Estimated Vickers hardness and volume per atom of selected crystals that contain gallium

We report the estimated Vickers hardness and volume per atom of 6 crystals that contain gallium. All values were obtained from PBE calculations performed with Quantum ESPRESSO. As PBE commonly overestimates volumes by a small amount, the derived densities tend to fall slightly short of measurement.

```
crystal            estimated Vickers hardness (GPa)  volume per atom (Å³)
Al2Ga2Sb2AsP (Pm)                              5.00                25.978
GaIn2Sb3 (P3m1)                                3.08                34.367
AlGaInAs3 (P3m1)                               4.94                25.557
AlGaInSb3 (P3m1)                               3.67                32.057
AlGa2In3N6 (P31m)                             10.77                13.634
Ga2InN3 (P6_3mc)                              11.85                13.124
```

Crystals with a higher estimated Vickers hardness tend to have a smaller volume per atom. This tendency is not without exceptions. Although Al2Ga2Sb2AsP has the higher estimated Vickers hardness (5.00 GPa against 4.94 GPa for AlGaInAs3), its volume per atom of 25.978 Å³ is larger than that of AlGaInAs3, 25.557 Å³.